**Computed outward shift of the neighbours and maximum gap near the Fermi level for point defects in crystals that contain phosphorus**

The table below lists 10 point defects in crystals that contain phosphorus with their outward shift of the neighbours and maximum gap near the Fermi level, all calculated with PBEsol in GPAW.

| crystal | crystal structure | defect | mean outward shift of neighbours (Å) | max. gap near the Fermi level (eV) |
|---|---|---|---|---|
| MnGeP2Se6 | – | Se vacancy, sheet, cell of 29 atoms | −0.33 | 0.266 |
| InCuSn2P4 | I-4 | In vacancy, cell of 31 atoms | −0.30 | 0.239 |
| Al2AsP | P-4m2 | As vacancy, cell of 31 atoms | −0.29 | 0.289 |
| In2AsP | R3m | P vacancy, cell of 27 atoms | −0.24 | 0.532 |
| AlIn5P6 | Cm | Al-on-In antisite (site 3 of 5), cell of 24 atoms | −0.12 | 0.996 |
| CaZn2P2 | P-3m1 | Zn vacancy, cell of 29 atoms | 0.00 | 0.730 |
| AlP | Imm2 | P-on-Al antisite, −1% biaxial strain in the (110) plane, cell of 32 atoms | 0.00 | 0.885 |
| B3AsP2 | P3m1 | B vacancy (next to 1 As and 3 P), cell of 23 atoms | 0.03 | 0.268 |
| Al4As3P | Pmm2 | As-on-P antisite, cell of 32 atoms | 0.06 | 1.222 |
| BaSrPI | R3m | Ba vacancy, cell of 27 atoms | 0.13 | 1.249 |

The maximum gap near the Fermi level ranges from 0.239 eV for the In vacancy in InCuSn2P4 up to 1.249 eV for the Ba vacancy in BaSrPI. There is a tendency for the outward shift of the neighbours to be larger where the maximum gap near the Fermi level is larger. Compare the Al-on-In antisite in AlIn5P6 with the B vacancy in B3AsP2: at 0.996 eV against 0.268 eV, the maximum gap near the Fermi level of the Al-on-In antisite in AlIn5P6 is larger, while its outward shift of the neighbours of −0.12 Å is smaller than the 0.03 Å of the B vacancy in B3AsP2.